**Carbon vacancies: calculated defect formation energy, maximum gap near the Fermi level and maximum shift of a host atom**

Calculations with GPAW 26.7.0 at the PBEsol level yielded the defect formation energy, maximum gap near the Fermi level and maximum shift of a host atom reported below for 8 carbon vacancies.

```
crystal    crystal structure                                                                                defect  defect formation energy (eV)  max. gap near the Fermi level (eV)  max. shift of a host atom (Å)
C                    diamond                                                           C vacancy, cell of 53 atoms                           6.2                                2.00                          0.118
SiC                     P3m1                                             C vacancy (site 5 of 5), cell of 39 atoms                           3.8                                0.75                          0.041
Mg3TeC                 Pm-3m                                                           C vacancy, cell of 39 atoms                           1.3                                0.82                          0.061
SiSnC2                  P3m1                                   C vacancy (next to 1 Si and 3 Sn), cell of 35 atoms                           1.0                                0.75                          0.160
Si2GeSnC4                 Pm                             C vacancy (next to 1 Ge, 1 Si and 2 Sn), cell of 31 atoms                           1.0                                0.77                          0.231
SiC5                    P3m1  C vacancy (site 1 of 5), +0.75% biaxial strain in the (0001) plane, cell of 53 atoms                           0.6                                0.33                          0.182
B4C                     R-3m                                             C vacancy (2-fold site), cell of 29 atoms                           0.5                                1.11                          0.247
AlInTeC                  R3m                                                           C vacancy, cell of 27 atoms                          −0.2                                0.75                          0.738
```

The maximum shift of a host atom is largest for the C vacancy in AlInTeC (0.738 Å) and smallest for the C vacancy in SiC (0.041 Å). The defect formation energy tends to decrease as the maximum shift of a host atom increases, so that crystals whose maximum shift of a host atom is larger mostly show a lower defect formation energy. This trend does not hold for every pair, however. Of the C vacancy in C and the C vacancy in SiC, the C vacancy in C has the larger maximum shift of a host atom (0.118 Å against 0.041 Å), yet its defect formation energy (6.2 eV) is higher than that of the C vacancy in SiC (3.8 eV).

Defect energies are for neutral defects and for atoms exchanged with the pure elements.